# Defect formation energy and gap between filled and empty levels for a set of oxygen vacancies

Listed below are the defect formation energy and gap between filled and empty levels of 10 oxygen vacancies. All values were obtained from calculations with PBE in VASP.

\begin{tabular}{lrrrr}
\hline
crystal & crystal structure & defect & defect formation energy (eV) & gap between filled and empty levels (eV) \\
\hline
MgZn3O4 & I-42m & O vacancy, cell of 31 atoms & 4.16 & 1.3 \\
Sc2TiSiO7 & Cm & O vacancy (site 4 of 5), cell of 32 atoms & 5.99 & 1.1 \\
Mg3ZnO4 & Cmmm & O vacancy (next to 4 Mg and 2 Zn), cell of 31 atoms & 5.36 & 2.3 \\
HfSiO4 & I4\_1/amd & O vacancy, cell of 35 atoms & 5.70 & 3.1 \\
HfZn2O4 & spinel & O vacancy, cell of 27 atoms & 5.11 & 2.0 \\
V2Mn2O7 & C2/m & O vacancy (3-fold site), cell of 32 atoms & 4.27 & 0.0 \\
Mg3Zn4CdO8 & Pm & O vacancy (site 4 of 6), cell of 31 atoms & 3.54 & 1.9 \\
Li4SiO4 & P-1 & O vacancy (site 2 of 4), cell of 53 atoms & 6.01 & 3.2 \\
SiGeSn2O8 & Pmmm & O vacancy (next to 1 Si), cell of 23 atoms & 3.09 & 1.5 \\
Sc2O3 & C2/m & O vacancy (site 4 of 5), cell of 29 atoms & 6.00 & 1.0 \\
\hline
\end{tabular}

No clear relation between the gap between filled and empty levels and the defect formation energy is seen in this table. The gap between filled and empty levels ranges from 0.0 eV for the O vacancy in V2Mn2O7 to 3.2 eV for the O vacancy in Li4SiO4. The energies listed apply to neutral defects, where atoms are exchanged with the pure elements.